Volume per atom, density and formation energy across crystals that contain carbon, calculated values

I ran r2SCAN calculations in the unnamed plane-wave code for 14 crystals that contain carbon and collected their volume per atom, density and formation energy in the table below.

```json
[
  {"crystal": "Si3CO8", "structure": "P1", "volume per atom (Å³)": 14.0, "density (g/cm³)": 2.2, "formation energy (eV/atom)": -2.446},
  {"crystal": "V4C3O", "structure": "R-3m", "volume per atom (Å³)": 9.0, "density (g/cm³)": 5.9, "formation energy (eV/atom)": -0.955},
  {"crystal": "ZrC", "structure": "NiAs type", "volume per atom (Å³)": 13.0, "density (g/cm³)": 6.6, "formation energy (eV/atom)": -0.866},
  {"crystal": "Ta6VC7", "structure": "Immm", "volume per atom (Å³)": 10.9, "density (g/cm³)": 13.3, "formation energy (eV/atom)": -0.705},
  {"crystal": "V4SiC3", "structure": "P6_3/mmc", "volume per atom (Å³)": 10.1, "density (g/cm³)": 5.5, "formation energy (eV/atom)": -0.610},
  {"crystal": "LuYB4C4", "structure": "P4/m", "volume per atom (Å³)": 10.0, "density (g/cm³)": 5.9, "formation energy (eV/atom)": -0.556},
  {"crystal": "Ta3Mo3C5N", "structure": "P2", "volume per atom (Å³)": 10.8, "density (g/cm³)": 11.6, "formation energy (eV/atom)": -0.397},
  {"crystal": "SiC", "structure": "P3m1", "volume per atom (Å³)": 10.3, "density (g/cm³)": 3.2, "formation energy (eV/atom)": -0.356},
  {"crystal": "TaC", "structure": "WC type", "volume per atom (Å³)": 11.5, "density (g/cm³)": 13.9, "formation energy (eV/atom)": -0.299},
  {"crystal": "GdB3C3", "structure": "R3m", "volume per atom (Å³)": 10.0, "density (g/cm³)": 5.4, "formation energy (eV/atom)": -0.197},
  {"crystal": "Fe4C3O", "structure": "R-3m", "volume per atom (Å³)": 8.4, "density (g/cm³)": 6.8, "formation energy (eV/atom)": 0.206},
  {"crystal": "MoSiC2", "structure": "P6_3mc", "volume per atom (Å³)": 11.6, "density (g/cm³)": 5.3, "formation energy (eV/atom)": 0.218},
  {"crystal": "Si5Ge2C5", "structure": "Cm", "volume per atom (Å³)": 15.6, "density (g/cm³)": 3.1, "formation energy (eV/atom)": 0.544},
  {"crystal": "SiSn6C5", "structure": "Cm", "volume per atom (Å³)": 18.6, "density (g/cm³)": 5.9, "formation energy (eV/atom)": 0.916}
]
```

Volume per atom and formation energy do not appear to be related in any obvious way here. The 3 crystals that contain oxygen have a mean formation energy of -1.065 eV/atom. For the others the mean is -0.210 eV/atom.